Maximum shift of a host atom, defect formation energy, outward shift of the neighbours and maximum gap near the Fermi level across tungsten vacancies

The table lists 7 tungsten vacancies with their maximum shift of a host atom, defect formation energy, outward shift of the neighbours and maximum gap near the Fermi level. All values come from PBEsol calculations run in VASP.

```
crystal,crystal structure,defect,max. shift of a host atom (Å),defect formation energy (eV),mean outward shift of neighbours (Å),max. gap near the Fermi level (eV)
W2SnSe2S4,–,"W vacancy (next to 3 S and 3 Se), sheet, cell of 26 atoms",0.682,4.562,0.12,0.36
WMoO6,P4mm,"W vacancy, cell of 31 atoms",1.671,16.325,-0.40,1.00
WO3,P2_1/c,"W vacancy (site 1 of 2), cell of 31 atoms",1.803,3.064,-0.35,0.70
W3TeS5,–,"W vacancy (next to 5 S and 1 Te), sheet, cell of 26 atoms",0.582,6.007,-0.05,0.69
ZnCdW2O8,P2,"W vacancy (6-fold site), cell of 23 atoms",0.425,17.104,0.24,2.03
W3MoO12,P4mm,"W vacancy (site 2 of 3), cell of 31 atoms",0.295,19.125,0.09,0.45
CaWO4,I4_1/a,"W vacancy, cell of 23 atoms",1.067,12.210,0.59,2.38
```

The W vacancy in WO3 has the largest maximum shift of a host atom here, 1.803 Å. The W vacancy in W3MoO12 has the smallest, 0.295 Å. The defect formation energy and the maximum shift of a host atom tend to go opposite ways. A higher defect formation energy usually comes with a smaller maximum shift of a host atom. There can be exceptions. Not every pair follows this. For the W vacancy in WMoO6, the defect formation energy is 16.325 eV, above the 4.562 eV of the W vacancy in W2SnSe2S4. But the maximum shift of a host atom of the W vacancy in WMoO6 is 1.671 Å, which is larger than the 0.682 Å of the W vacancy in W2SnSe2S4. The defects carry no charge. Their energies are given for exchange of atoms with the pure elements.